## Computed ionisation energy, electron affinity and minimum direct gap for films that contain zirconium

Here we have 13 films that contain zirconium, and for each one the table lists the ionisation energy, electron affinity and minimum direct gap, all calculated with HSE06@PBE in GPAW 26.7.0. Just so it's clear where the structures come from, they had been relaxed with r2SCAN beforehand, not with the method used for these values.

| crystal | crystal structure | film | ionisation energy (eV) | electron affinity (eV) | minimum direct gap (eV) |
|---|---|---|---|---|---|
| ZrSeS(110) | Imma | 8.0 Å | 6.125 | 4.62 | 1.500 |
| ZrSiO4(110) | I4_1/amd | 4.7 Å | 9.003 | 3.10 | 5.907 |
| ZrO2(100) | P4_2/nmc | 9.0 Å | 6.289 | 1.44 | 4.931 |
| ZrHfSe4(010) | P2_1/m | 4.0 Å | 6.467 | 3.78 | 2.695 |
| ZrHfO4(010) | Pmmn | 3.6 Å | 7.310 | 1.76 | 5.603 |
| SrZrO3(001) | Pnma | 5.8 Å | 6.546 | 1.69 | 4.856 |
| ZrBN2Cl(100) | I-4m2 | 7.8 Å | 7.209 | 3.31 | 3.977 |
| ZrSiGe2O8(010) | Cmmm | 9.6 Å | 8.217 | 4.38 | 3.837 |
| ZrGeO4(001) | I4_1/a | 7.9 Å | 8.745 | 2.97 | 5.935 |
| Cs2ZrI6(111) | Fm-3m | 6.7 Å | 6.326 | 3.05 | 3.295 |
| ZrSe2(100) | Pca2_1 | 10.0 Å | 4.566 | 2.83 | 1.937 |
| ZrSO(100) | P4/nmm | 5.4 Å | 6.204 | 3.48 | 2.725 |
| ZrSeO(100) | P4/nmm | 3.6 Å | 6.100 | 3.70 | 2.742 |

If we look down the ionisation energy column, ZrSiO4(110) has the highest ionisation energy, 9.003 eV, while ZrSe2(100) has the lowest ionisation energy, 4.566 eV. On the whole, ionisation energy and minimum direct gap go up together, in the sense that crystals whose ionisation energy is higher mostly have a larger minimum direct gap. One exception is ZrSiGe2O8(010) against ZrO2(100): ZrSiGe2O8(010) has the higher ionisation energy (8.217 eV against 6.289 eV), yet its minimum direct gap is smaller, 3.837 eV against 4.931 eV. Next, ZrHfSe4(010) and ZrSeO(100) give us one more exception. Even though ZrHfSe4(010) has the higher ionisation energy (6.467 eV, compared with 6.100 eV for ZrSeO(100)), the minimum direct gap of ZrHfSe4(010) is smaller, at 2.695 eV against 2.742 eV. In ionisation energy, ZrO2(100) and ZrSO(100) are almost level, 6.289 eV against 6.204 eV. In minimum direct gap they are clearly apart, 4.931 eV against 2.725 eV.